# Crystals of three elements: maximum zone-centre phonon frequency without LO shift, bulk modulus, mean nearest-neighbour distance and density of states near the Fermi level

Using the unnamed code and PBEsol, we calculated the maximum zone-centre phonon frequency without LO shift, bulk modulus, mean nearest-neighbour distance and density of states near the Fermi level of 9 crystals of three elements, and the table that follows lists them for each crystal.

```
crystal  structure  max. phonon at Γ, no LO shift (cm⁻¹)  bulk modulus (GPa)  mean nearest-neighbour distance (Å)  DOS within 0.2 eV of the Fermi level (states/eV per atom)
Hf2AsP    P6_3/mmc                                 389.8                 147                               2.5885                                                       0.23
GaAu5P      P4/mmm                                 202.2                 135                               2.6612                                                       0.33
WMoN2       Pmc2_1                                 655.8                 380                               2.1421                                                       0.41
In4CoPd     P4/mmm                                 195.7                  96                               2.6707                                                       0.61
NbAlCu2     P4/mmm                                 296.0                 161                               2.5705                                                       0.63
TiMoC       I4_1md                                 712.8                 210                               2.0323                                                       0.68
Ta2CuRu       Cmmm                                 221.9                 236                               2.7345                                                       0.72
Co2SeS       P-6m2                                 264.2                 169                               2.3344                                                       0.85
CuRuMo2       P4mm                                 232.3                 264                               2.6138                                                       1.01
```

Crystals with a higher maximum zone-centre phonon frequency without LO shift tend to have a smaller mean nearest-neighbour distance. Contrary to this tendency, Hf2AsP has a higher maximum zone-centre phonon frequency without LO shift than Co2SeS (389.8 cm⁻¹ against 264.2 cm⁻¹), while its mean nearest-neighbour distance is larger (2.5885 Å against 2.3344 Å).